### Results for crystals of space group I4/mmm: formation energy and volume per atom

Below are calculated values for 14 crystals of space group I4/mmm. The table gives the formation energy and volume per atom, computed with PBEsol in VASP 6.6.1.

```
crystal     formation energy (eV/atom)  volume per atom (Å³)
Sc4GaN5                         -1.675                10.906
Sr2Cu3I2O4                      -1.401                19.718
Ca2ZnN2                         -0.808                15.705
LaCo2As2                        -0.805                16.587
HfCr2CN2                        -0.604                 9.900
Nb2S5                           -0.492                33.650
TiAgGe                          -0.334                16.327
Ti2Zn5Ir                        -0.267                14.194
Ti4AlCu3                        -0.135                14.206
V7Co                            -0.101                12.437
FeNi3                           -0.064                10.581
Fe2Pt                           -0.057                12.721
SmFe2Pb2                         0.178                21.668
AuSb3                            0.246                24.044
```

Here the formation energy and the volume per atom seem unrelated. Neither tracks the other in a clear way. At the top of the range in volume per atom is Nb2S5, with 33.650 Å³. At the bottom is HfCr2CN2, with 9.900 Å³. Of the crystals in the table, 3 contain nitrogen. They average 12.170 Å³ in volume per atom. The remaining crystals average 17.830 Å³.